### Table of minimum direct gap and effective electron mass for crystals that contain lead

Here we give the minimum direct gap and effective electron mass of 6 crystals that contain lead. The values come from r2SCAN+D3(BJ) calculations in GPAW 26.7.0. Before these calculations, all structures had been relaxed with PBE+D3(BJ). The calculations do not give the mean atomic mass. We obtain it from the formula.

| crystal | structure | minimum direct gap (eV) | mean atomic mass (u) | electron mass (mₑ) |
|---|---|---|---|---|
| HgPbTe2 | R3m | 0.8 | 166 | 0.25 |
| HgPbSe2 | R3m | 0.8 | 141 | 0.61 |
| HgPbS2 | R3m | 1.4 | 118 | 0.24 |
| SnPbBr6 | R3 | 2.0 | 101 | 1.23 |
| ZnPbNCl | P3m1 | 2.1 | 81 | 0.34 |
| MgPbO2 | P4mm | 2.7 | 66 | 0.54 |

The minimum direct gap averages 1.0 eV over the 3 crystals that contain mercury. Over the other crystals it averages 2.3 eV. In most cases, a crystal with a higher mean atomic mass has a smaller minimum direct gap. This is a tendency, not a law.